# Computed maximum atomic spin moment and gap between filled and empty levels for a set of point defects in crystals that contain aluminium

Listed below are 11 point defects in crystals that contain aluminium together with their maximum atomic spin moment and gap between filled and empty levels, as calculated with PBE+D3 in CP2K. The geometries used here come from an earlier relaxation with PBE.

\begin{tabular}{lrrrr}
\hline
crystal & crystal structure & defect & max. spin moment of an atom (μB) & gap between filled and empty levels (eV) \\
\hline
Al2O3 & R-3c & Zn-doped, cell of 40 atoms & 0.12 & 0.000 \\
AlBN2 & P-4m2 & Zn-doped, cell of 32 atoms & 0.18 & 0.000 \\
LiAlS2 & P3m1 & Al-on-S antisite (next to 3 Al and 1 Li), cell of 36 atoms & 0.36 & 0.000 \\
AlAs & zinc blende & Al-on-As antisite, cell of 32 atoms & 0.69 & 0.000 \\
AlInP2 & R3m & Pb-doped, cell of 28 atoms & 0.27 & 0.000 \\
Al5AsP4 & R3m & Al vacancy (site 3 of 5), cell of 69 atoms & 0.56 & 0.086 \\
AlN & wurtzite & Al-on-N antisite, cell of 36 atoms & 1.05 & 0.141 \\
Al2S3 & P6\_1 & Al vacancy (5-fold site), cell of 29 atoms & 0.53 & 0.405 \\
AlInO3 & R32 & 4.17\% N & 0.80 & 0.793 \\
LiAlO2 & P4\_12\_12 & 12.5\% N & 0.91 & 0.978 \\
Al2P3H3O9 & P6\_3/m & Cl-doped, cell of 34 atoms & 0.57 & 1.202 \\
\hline
\end{tabular}

Crystals with a larger maximum atomic spin moment mostly show a larger gap between filled and empty levels too, even if a few do not follow this pattern. A counterexample is provided by the Al-on-N antisite in AlN and Cl-doped Al2P3H3O9. With a maximum atomic spin moment of 1.05 μB, the Al-on-N antisite in AlN lies above Cl-doped Al2P3H3O9 at 0.57 μB, but its gap between filled and empty levels, at 0.141 eV, is smaller than the 1.202 eV found for Cl-doped Al2P3H3O9.